**Computed values of density, elastic constant C13 and elastic constant C11 for crystals of space group P-6m2 that contain selenium**

For 12 crystals of space group P-6m2 that contain selenium, the density, elastic constant C13 and elastic constant C11 were computed at the MACE-MPA-0 level with MACE 0.3.16. The results are collected in the table.

```
crystal       density (g/cm³)  C13 (GPa)  C11 (GPa)
Ba2Hf2Te3Se3              6.4      18.36       56.5
GaInBi2Se6                6.1      35.89       57.2
La2CuP2Se                 4.3      36.63       61.6
Mn2TeSe                   6.0      27.62       77.5
Zn4As2Se                  4.7       4.22       78.5
La2Se2S                   4.5       9.50       80.8
In2Se2S                   5.1      25.37       83.4
Y2Se2S                    4.0      −1.47       88.5
Sc2Se2S                   3.7       3.52       96.5
Fe2SbSe                   7.9      59.94      112.8
Fe4Sb2TeSe                8.2      53.76      113.4
Ni2SeS                    6.5      97.26      142.7
```

Of all entries, the elastic constant C13 is highest for Ni2SeS (97.26 GPa) and lowest for Y2Se2S (−1.47 GPa). The density is mostly higher where the elastic constant C13 is higher. Against this trend, the density of La2CuP2Se (4.3 g/cm³) is lower than that of Ba2Hf2Te3Se3 (6.4 g/cm³), even though the elastic constant C13 of La2CuP2Se (36.63 GPa) is higher than that of Ba2Hf2Te3Se3 (18.36 GPa). In the series Sc2Se2S 3.52 GPa, Y2Se2S −1.47 GPa, La2Se2S 9.50 GPa, a single element is replaced by the next one down its group, but the elastic constant C13 does not change in one direction throughout.